Results for point defects in crystals that contain hafnium: distance to the site's neighbours and change in volume per atom

I ran PET-MAD-S 1.6 calculations in UPET 0.3.1 for 13 point defects in crystals that contain hafnium, and the table gives the resulting distance to the site's neighbours and change in volume per atom.

| crystal | crystal structure | defect | mean distance to neighbours (Å) | change in volume (%) |
|---|---|---|---|---|
| HfNbSi2O8 | I-4m2 | Al-doped, cell of 36 atoms | 1.72 | 0.0 |
| HfAl3 | I4/mmm | Pb-doped, cell of 36 atoms | 2.98 | 1.8 |
| Hf5TiN6 | P4/mmm | 20% Zr | 2.28 | 0.7 |
| HfTi3N2 | Pmn2_1 | 25% C | 2.15 | 1.4 |
| Ba2ZrHfO6 | Fm-3m | K-doped, cell of 40 atoms | 3.01 | -0.3 |
| ZrHfTi4N6 | C2/m | 8.33% C | 2.19 | 0.7 |
| HfSnO4 | Cmmm | Sb-doped, cell of 24 atoms | 2.02 | -0.4 |
| Hf2GaSb3 | P-4m2 | Ge-doped, cell of 24 atoms | 2.89 | 0.1 |
| Hf2Al3Cu | R-3m | Pb-doped, cell of 24 atoms | 2.73 | 2.7 |
| HfC | rock salt | B-doped, cell of 32 atoms | 2.36 | 0.7 |
| ZrHf3N4 | Imm2 | 16.7% Pb | 2.49 | 5.5 |
| Zr3Hf | P6_3/mmc | 5.56% Na | 3.24 | 0.0 |
| ZrHf2N2 | R3m | H-doped, cell of 35 atoms | 2.34 | 0.0 |

- Of all the crystals in the table, ZrHf3N4 with 16.7% Pb came out with the largest change in volume per atom, 5.5 %, while Sb-doped HfSnO4 came out with the smallest change in volume per atom, -0.4 %.
- I could not see any clear link between the change in volume per atom and the distance to the site's neighbours in these results.
- The 3 crystals that contain oxygen had a mean change in volume per atom of -0.2 %, against 1.4 % for the rest.